Below you'll find band gap and bulk modulus of 8 crystals that contain tellurium, as calculated with r2SCAN in the unnamed code. The column for mean atomic mass doesn't depend on the calculations at all, only on the formula.

\begin{tabular}{lrrrr}
\hline
crystal & structure & mean atomic mass (u) & band gap (eV) & bulk modulus (GPa) \\
\hline
K2Te & antifluorite & 68.6 & 2.6 & 14.2 \\
TeO2 & Pbca & 53.2 & 2.7 & 25.1 \\
Li2Te & antifluorite & 47.2 & 4.1 & 27.6 \\
TeO2 & P4\_12\_12 & 53.2 & 3.5 & 40.1 \\
BiTe & R-3m & 168.3 & 0.0 & 45.0 \\
ZnTe & zinc blende & 96.5 & 1.8 & 49.8 \\
LaTe & rock salt & 133.3 & 0.0 & 57.7 \\
ZrTeSe & P4/nmm & 99.3 & 0.5 & 58.8 \\
\hline
\end{tabular}

By and large, the mean atomic mass is lower for crystals whose band gap is larger.